We calculate the work function and surface energy of 11 films that contain hafnium with PBE in Quantum ESPRESSO, and the following table reports the results.

```
crystal,crystal structure,film,work function (eV),surface energy (J/m²)
Zr5HfN6(100),C2/m,6.9 Å,2.2,1.41
ZrHfNbN3(010),Imm2,6.7 Å,2.4,1.40
ZrHf4C2N3(010),Imm2,4.6 Å,2.7,1.68
ZrHf(11-20),WC type,6.4 Å,3.1,1.76
Hf2Ti2CN(010),Cmmm,7.6 Å,3.5,2.43
HfP(001),rock salt,13.1 Å,3.7,0.75
HfMoCN(11-20),P3m1,4.5 Å,3.8,2.58
HfTiGe2(010),Amm2,7.7 Å,3.9,1.58
Hf2S(10-10),P6_3/mmc,5.9 Å,4.0,2.01
HfAl3(100),I4/mmm,4.0 Å,4.0,1.70
HfSi(110),NiAs type,9.7 Å,4.5,1.35
```

- For the work function, HfSi(110) marks the upper end of the table at 4.5 eV, and Zr5HfN6(100) marks the lower end at 2.2 eV.
- Across the table, the work function and the surface energy vary without a recognizable pattern.
- The mean work function is 2.6 eV among the 4 crystals that contain zirconium and 3.9 eV among the others.